# Point defects in crystals that contain hafnium: distance to the site's neighbours and change in volume per atom

The table lists distance to the site's neighbours and change in volume per atom for 13 point defects in crystals that contain hafnium, all calculated with PET-MAD-S 1.6 in UPET.

```
crystal     crystal structure                                              defect  mean distance to neighbours (Å)  change in volume (%)
HfSnO4                   Cmmm                          Ga-doped, cell of 24 atoms                             2.01                 −2.01
HfNb2                   P-3m1                                            8.33% Mn                             3.02                 −1.59
ZrHf2Al                  Pmm2                          Ta-doped, cell of 32 atoms                             3.06                 −0.68
Ba2ZrHfO6               Fm-3m                          Sr-doped, cell of 40 atoms                             2.93                 −0.52
Hf3TiC4                  Pmmm                           W-doped, cell of 32 atoms                             2.23                 −0.40
Zr3Hf                P6_3/mmc                                            5.56% Na                             3.24                 −0.01
HfNbSi2O8               I-4m2                          Al-doped, cell of 36 atoms                             1.72                  0.02
Hf3CN2                  P-3m1  8.33% Zr, +0.8% biaxial strain in the (0001) plane                             2.30                  0.14
Hf2TlC               P6_3/mmc                           B-doped, cell of 32 atoms                             2.32                  0.66
Zr4HfN5                  R-3m                                            8.33% Sn                             2.29                  0.79
Zr2HfTiN4                Cmmm                                             12.5% C                             2.22                  0.87
Zr3HfSi4S4               I4mm                                              25% As                             2.68                  1.12
Hf2Ta3C5                 R-3m                           S-doped, cell of 30 atoms                             2.49                  2.40
```

No clear link between the change in volume per atom and the distance to the site's neighbours can be seen here. On average, the distance to the site's neighbours is 2.74 Å for the 6 crystals that contain zirconium and 2.30 Å for the others.